**Point defects in crystals that contain titanium: calculated change in volume per atom, density of states near the Fermi level and distance to the site's neighbours**

Calculated values of the change in volume per atom, density of states near the Fermi level and distance to the site's neighbours are reported here for 7 point defects in crystals that contain titanium. All calculations were carried out in VASP 6.6.1 at the PBE level.

| crystal | crystal structure | defect | change in volume (%) | DOS within 0.4 eV of the Fermi level (states/eV per atom) | mean distance to neighbours (Å) |
|---|---|---|---|---|---|
| TiNb3Mo2C3 | P3m1 | 8.33% N | −0.122 | 0.54 | 2.148 |
| Ti3TaSi8 | Amm2 | 12.5% Sb | 6.935 | 0.49 | 2.768 |
| Ti4AlGeC2 | P-6m2 | Cd-doped, −1.2% biaxial strain in the (0001) plane, cell of 32 atoms | 0.788 | 0.43 | 2.990 |
| HfTi3N4 | P4/mmm | 6.25% C | 0.303 | 0.40 | 2.115 |
| TiNb2Mo2N5 | P3m1 | 25% V | −1.410 | 0.34 | 2.123 |
| TiSi2 | Cmcm | 5% Ge | 0.733 | 0.30 | 2.630 |
| LiTiO2 | P4/mmm | N-doped, cell of 32 atoms | 0.210 | 0.27 | 2.037 |

- Of all entries, Cd-doped Ti4AlGeC2 has the largest distance to the site's neighbours, at 2.990 Å, while N-doped LiTiO2 has the smallest, at 2.037 Å.
- Crystals with a larger distance to the site's neighbours tend to have a larger change in volume per atom as well.
- An exception is found in TiNb3Mo2C3 with 8.33% N and HfTi3N4 with 6.25% C: the distance to the site's neighbours of TiNb3Mo2C3 with 8.33% N is larger (2.148 Å against 2.115 Å), yet its change in volume per atom is smaller (−0.122 % against 0.303 %).